# A table of work function and density of states near the Fermi level for films with (110) faces

Collected here are the work function and density of states near the Fermi level of 6 films with (110) faces, as obtained from rev-vdW-DF2 calculations in VASP. All calculations start from structures relaxed earlier with PBE.

| crystal | crystal structure | film | work function (eV) | DOS within 0.2 eV of the Fermi level (states/eV per atom) |
|---|---|---|---|---|
| AuPd(110) | CsCl type | 13.7 Å | 5.55 | 0.754 |
| CuSnAs2(110) | I-42d | 8.2 Å | 4.95 | 0.463 |
| MnNi(110) | CsCl type | 10.3 Å | 4.81 | 0.612 |
| Ti2CN(110) | P4/mmm | 12.9 Å | 3.85 | 0.323 |
| ScAg(110) | CsCl type | 12.2 Å | 3.84 | 1.082 |
| Li2LuIn(110) | Heusler | 9.6 Å | 3.36 | 0.662 |

Of all the entries, ScAg(110) reaches the highest density of states near the Fermi level and Ti2CN(110) the lowest density of states near the Fermi level, at 1.082 states/eV per atom and 0.323 states/eV per atom respectively. No clear relation between work function and density of states near the Fermi level appears in this table. For Ti2CN(110), the work function is 3.85 eV and the density of states near the Fermi level is 0.323 states/eV per atom. For ScAg(110), the work function is nearly the same at 3.84 eV, while the density of states near the Fermi level is clearly different at 1.082 states/eV per atom.